For 17 crystals of space group Fm-3m, I calculated the minimum optical phonon frequency, shear modulus and formation energy with MACE-MPA-0+D3(BJ) as implemented in MACE 0.3.16. The results are collected in the following table.

| crystal | min. optical phonon at Γ (cm⁻¹) | shear modulus (GPa) | formation energy (eV/atom) |
|---|---|---|---|
| TiSnPb2O6 | -147.3 | 34 | -2.058 |
| LiLaSn2O6 | -251.6 | 85 | -2.218 |
| SrCaSn2O6 | -221.8 | 88 | -2.408 |
| ZrTiPb2O6 | -146.8 | 20 | -2.549 |
| Sr2TiPbO6 | -174.0 | 73 | -2.614 |
| Ba2TiPbO6 | 46.3 | 77 | -2.617 |
| HfTiPb2O6 | -129.6 | 72 | -2.634 |
| Sr2HfPbO6 | -192.4 | 77 | -2.740 |
| RbLiTa2O6 | -232.2 | 115 | -2.762 |
| NaLiTa2O6 | -239.4 | 102 | -2.794 |
| SrTi2SnO6 | -154.4 | 102 | -2.914 |
| Ba2TiSiO6 | 123.8 | 124 | -3.083 |
| Sr2HfGeO6 | -100.5 | 106 | -3.106 |
| Sr2ScNbO6 | -159.4 | 90 | -3.305 |
| BaSrTi2O6 | -139.3 | 114 | -3.345 |
| BaCaZr2O6 | -193.5 | 87 | -3.377 |
| BaSrHf2O6 | -126.6 | 102 | -3.615 |

Crystals with a higher formation energy tend to have a lower shear modulus, although the trend is not without exceptions. For RbLiTa2O6 and BaCaZr2O6, the trend is reversed: RbLiTa2O6 has the higher formation energy of the two (-2.762 eV/atom and -3.377 eV/atom), but the shear modulus of RbLiTa2O6 (115 GPa) is higher than that of BaCaZr2O6 (87 GPa). I find a mean formation energy of -2.399 eV/atom for the 4 crystals that contain tin, and -2.965 eV/atom for the rest. In this set, the formation energy is highest for TiSnPb2O6 and lowest for BaSrHf2O6. The phonon frequencies in this table include negative values, and these represent imaginary frequencies. I read each of them as a sign that the structure is not stable in this form.